This table holds density, mean nearest-neighbour distance and formation energy for 11 crystals that contain strontium, all calculated in MACE at the MACE-MPA-0 level.

| crystal | structure | density (g/cm³) | mean nearest-neighbour distance (Å) | formation energy (eV/atom) |
|---|---|---|---|---|
| Sr3CaMg8 | P3m1 | 2.24 | 3.344 | -0.102 |
| SrTaO3 | cubic perovskite | 7.85 | 2.199 | -3.015 |
| Sr2ZrHfS4O2 | C2/m | 4.95 | 2.394 | -2.290 |
| SrCaO2 | P-6m2 | 4.16 | 2.501 | -2.851 |
| SrHfAl2O6 | I-42m | 6.64 | 1.995 | -3.162 |
| Sr2HfTiO6 | P4/mmm | 6.22 | 2.152 | -3.395 |
| Sr2Hf3PbO9 | P4/mmm | 8.25 | 2.238 | -3.252 |
| SrYGaO4 | I4mm | 5.69 | 2.083 | -2.817 |
| Sr2LaBiO6 | P4/mmm | 5.89 | 2.360 | -2.288 |
| Sr2TiNbO6 | P4/mmm | 5.27 | 2.146 | -3.115 |
| Sr3P4 | Fdd2 | 3.51 | 2.592 | -0.941 |

Of all entries, Sr3CaMg8 shows the highest formation energy (-0.102 eV/atom) and Sr2HfTiO6 the lowest (-3.395 eV/atom). Crystals with a higher density mostly have a lower formation energy.

The tendency does not hold for Sr2LaBiO6 and SrCaO2. Despite a higher density (5.89 g/cm³ against 4.16 g/cm³), Sr2LaBiO6 has a higher formation energy, -2.288 eV/atom against -2.851 eV/atom. Comparing SrTaO3 with Sr2HfTiO6 gives a further exception. With 7.85 g/cm³, the density of SrTaO3 is higher than the 6.22 g/cm³ of Sr2HfTiO6, but the formation energy of SrTaO3 is higher: -3.015 eV/atom versus -3.395 eV/atom.